### Table of point defects in crystals that contain carbon with distance to the site's neighbours and density of states near the Fermi level

This table covers 10 point defects in crystals that contain carbon. For each crystal it gives the distance to the site's neighbours and density of states near the Fermi level. The values come from calculations with PBEsol in VASP.

```json
[
  {"crystal": "Hf4C3N", "crystal structure": "R-3m", "defect": "O-doped, cell of 32 atoms", "mean distance to neighbours (Å)": 2.329, "DOS within 0.4 eV of the Fermi level (states/eV per atom)": 0.199},
  {"crystal": "Zr2CS", "crystal structure": "P6_3/mmc", "defect": "25% Hf", "mean distance to neighbours (Å)": 2.271, "DOS within 0.4 eV of the Fermi level (states/eV per atom)": 0.220},
  {"crystal": "Al3InC3", "crystal structure": "P-6m2", "defect": "P-doped, cell of 28 atoms", "mean distance to neighbours (Å)": 2.329, "DOS within 0.4 eV of the Fermi level (states/eV per atom)": 0.238},
  {"crystal": "GePb2C", "crystal structure": "R3m", "defect": "25% N", "mean distance to neighbours (Å)": 2.397, "DOS within 0.4 eV of the Fermi level (states/eV per atom)": 0.323},
  {"crystal": "TaSiC2", "crystal structure": "P6_3mc", "defect": "P-doped, cell of 32 atoms", "mean distance to neighbours (Å)": 2.259, "DOS within 0.4 eV of the Fermi level (states/eV per atom)": 0.339},
  {"crystal": "ScTiC2", "crystal structure": "R-3m", "defect": "25% Hf", "mean distance to neighbours (Å)": 2.270, "DOS within 0.4 eV of the Fermi level (states/eV per atom)": 0.346},
  {"crystal": "NbC", "crystal structure": "rock salt", "defect": "25% Cl", "mean distance to neighbours (Å)": 2.347, "DOS within 0.4 eV of the Fermi level (states/eV per atom)": 0.385},
  {"crystal": "Ta4CN", "crystal structure": "P-3m1", "defect": "O-doped, cell of 24 atoms", "mean distance to neighbours (Å)": 2.212, "DOS within 0.4 eV of the Fermi level (states/eV per atom)": 0.401},
  {"crystal": "HfWC", "crystal structure": "P3m1", "defect": "B-doped, cell of 27 atoms", "mean distance to neighbours (Å)": 2.223, "DOS within 0.4 eV of the Fermi level (states/eV per atom)": 0.512},
  {"crystal": "TiCrCN", "crystal structure": "R3m", "defect": "14.3% W, +2% biaxial strain in the (0001) plane", "mean distance to neighbours (Å)": 2.127, "DOS within 0.4 eV of the Fermi level (states/eV per atom)": 0.573}
]
```

The distance to the site's neighbours and the density of states near the Fermi level tend to move in opposite directions. There may be exceptions. The tendency does not hold for NbC with 25% Cl and Zr2CS with 25% Hf. The distance to the site's neighbours of NbC with 25% Cl is 2.347 Å, that of Zr2CS with 25% Hf is 2.271 Å. The density of states near the Fermi level of NbC with 25% Cl is 0.385 states/eV per atom, that of Zr2CS with 25% Hf is 0.220 states/eV per atom, so it is higher for NbC with 25% Cl. GePb2C with 25% N and O-doped Hf4C3N also depart from the tendency: GePb2C with 25% N has the larger distance to the site's neighbours (2.397 Å against 2.329 Å), yet its density of states near the Fermi level is higher (0.323 states/eV per atom against 0.199 states/eV per atom).